## Density and bulk modulus across a set of crystals of space group P3m1 that contain carbon

The table below lists the density and bulk modulus of 11 crystals of space group P3m1 that contain carbon, which I calculated with PET-OMAD-S in UPET.

| crystal | density (g/cm³) | bulk modulus (GPa) |
|---|---|---|
| VSi3C4 | 3.59 | 211 |
| Si3Ge2SnC2 | 4.62 | 105 |
| Si4PbC5 | 5.38 | 183 |
| Ge4PbC3 | 6.87 | 96 |
| ZrVWC3 | 9.58 | 285 |
| ZrTa3Al2C2 | 10.03 | 165 |
| Ta2V2CN | 11.35 | 234 |
| ZrTaWC3 | 12.17 | 294 |
| ZrTa4WC6 | 13.39 | 299 |
| HfTa4WC6 | 14.56 | 303 |
| HfWC | 15.06 | 222 |

The density ranged from 3.59 g/cm³ for VSi3C4 up to 15.06 g/cm³ for HfWC. Crystals with a higher density mostly had a higher bulk modulus as well. One exception was Ge4PbC3: its density was higher than that of VSi3C4 (6.87 g/cm³ against 3.59 g/cm³), yet its bulk modulus was lower (96 GPa against 211 GPa). HfWC and ZrTaWC3 broke the trend as well: HfWC had the higher density (15.06 g/cm³ against 12.17 g/cm³), yet its bulk modulus was lower than that of ZrTaWC3 (222 GPa against 294 GPa). Calculations of this kind did not show whether all of these crystals can be made, and some of them exist only on paper.